### Table of transverse speed of sound and Young's modulus: crystals that contain lanthanum

Calculated with MACE-MPA-0 in MACE, the transverse speed of sound and Young's modulus of 17 crystals that contain lanthanum are listed here.

```
crystal	structure	transverse speed of sound (km/s)	Young's modulus (GPa)
La3ZnO4	P-43m	1.41	28.2
LaYCl6	P-3	2.10	39.8
La3Pd3As4	I-43d	1.45	44.2
La3YCl12	P-6	2.18	44.3
Ac3La	Cu3Au type	1.56	46.5
La4Mn3RuSi4	Pmm2	2.04	65.0
LaCu3S3	R-3	2.45	81.7
KLaZnH6	P3m1	2.90	83.0
La2LuYO6	Pm	2.15	85.5
LaIn2BiO6	P-3m1	2.54	121.3
La2ZnGaNi8	P-6m2	2.50	134.1
NaLaNb2O6	P4/mmm	3.16	151.8
La2AlRuO6	Fm-3m	2.93	164.0
LaYCO	R3m	3.34	176.2
La4ZrHf2O12	R-3	3.07	182.7
La4ZrHf3O14	R-3m	3.43	221.6
La4Al3GaO12	R-3	3.86	248.5
```

At the ends of the Young's modulus range stand La3ZnO4, with 28.2 GPa, and La4Al3GaO12, with 248.5 GPa. Young's modulus and transverse speed of sound tend to rise together in this table. An exception is Ac3La. Its Young's modulus, 46.5 GPa, is higher than that of LaYCl6, 39.8 GPa, but its transverse speed of sound, 1.56 km/s, is lower than the 2.10 km/s of LaYCl6. The Young's modulus averages 153.3 GPa among the 9 crystals that contain oxygen and 67.3 GPa among the rest.